Computed transverse speed of sound and Young's modulus of crystals that contain zirconium

We calculated transverse speed of sound and Young's modulus for 17 crystals that contain zirconium. The method was PET-MAD-S 1.6. The program was UPET 0.3.1. The results are listed below. Mean atomic masses were not calculated by the method. They are taken from the formula.

```
crystal,structure,transverse speed of sound (km/s),Young's modulus (GPa),mean atomic mass (u)
ZrAg,P4/mmm,1.7,68.8,99.55
ZrPdSn,half-Heusler,2.7,150.1,105.45
ZrWS2,Pmm2,2.8,184.0,84.80
ZrHf3Si2N2,Pm,3.0,217.8,88.86
Zr2N2O,I4/mmm,3.0,106.5,45.29
ZrTiTa2Si3Ge,Pm,3.0,196.0,82.23
ZrHfSiN,R3m,3.2,219.2,77.95
Zr3C2,P-3m1,3.5,183.9,59.54
Zr2SnN4,Imma,3.8,233.2,51.03
ZrMoSiC,R3m,3.8,240.4,56.82
Zr3InN4,Pm-3m,3.9,293.3,55.57
ZrTiTa4Si12,P2,4.1,305.3,66.66
ZrHfTi2N4,P2/m,4.2,356.8,52.68
Zr3HfNbC3N2,Imm2,4.4,385.9,60.91
Zr2CN,Pmmn,4.8,381.9,52.12
ZrTiC2,I4_1/amd,5.3,389.8,40.78
ZrTi2VC4,Pmmm,5.5,404.2,35.74
```

The Young's modulus ranges from 68.8 GPa for ZrAg to 404.2 GPa for ZrTi2VC4. A higher transverse speed of sound tends to go with a higher Young's modulus.

Compare Zr3C2 with ZrHf3Si2N2. The transverse speed of sound of Zr3C2, 3.5 km/s, is higher than the 3.0 km/s of ZrHf3Si2N2. The Young's modulus of Zr3C2, 183.9 GPa, is lower than the 217.8 GPa of ZrHf3Si2N2. This goes against the tendency. The 6 crystals that contain carbon have a mean Young's modulus of 331.0 GPa. The others have a mean of 211.9 GPa.